Calculations with PBEsol in the unnamed code provided the lattice parameter a, shear modulus and Poisson's ratio of the 6 crystals of space group P6_3/mmc listed here.

| crystal | a (Å) | shear modulus (GPa) | Poisson's ratio |
|---|---|---|---|
| TiIn3C3 | 3.5500 | 37 | 0.3473 |
| ScTl3C3 | 3.7192 | 43 | 0.2982 |
| YIn3C3 | 3.7033 | 81 | 0.2274 |
| LuIn3C3 | 3.6737 | 80 | 0.2334 |
| ScGa3C3 | 3.3605 | 127 | 0.1929 |
| ScIn3C3 | 3.6421 | 74 | 0.2535 |

Sorting the table by Poisson's ratio gives the opposite order to sorting it by shear modulus, without exception. The highest Poisson's ratio belongs to TiIn3C3 (0.3473). The lowest belongs to ScGa3C3 (0.1929).